Calculated net spin moment per atom outside the frozen 4f shells and formation energy: crystals of three elements

Let me start with what is in the table: 9 crystals of three elements and their net spin moment per atom outside the frozen 4f shells and formation energy, each value from a VASP 6.6.1 calculation with PBE+U.

| crystal | net moment per atom, without frozen 4f (μB) | formation energy (eV/atom) |
|---|---|---|
| NdEu2Pd2 (R-3) | 2.90 | -0.61 |
| Sm2EuSe4 (I-42d) | 1.00 | -2.20 |
| GdDyPt (Pnma) | 2.49 | -0.88 |
| SmNiO3 (Pnma) | 0.20 | -2.47 |
| SmEu2Ga11 (C2/m) | 0.00 | -0.42 |
| Eu4DyCd24 (I-43m) | 1.04 | -0.20 |
| Eu2TmSn5 (Cmcm) | 0.00 | -0.56 |
| Pr4Eu3Ir3 (P6_3mc) | 2.17 | -0.40 |
| Er2CoO4 (Cmce) | 0.00 | -3.10 |

There is no obvious connection in this table between the formation energy of a crystal and its net spin moment per atom outside the frozen 4f shells. Averaging the net spin moment per atom outside the frozen 4f shells over the 3 crystals that contain samarium gives 0.40 μB. Over the others it gives 1.43 μB.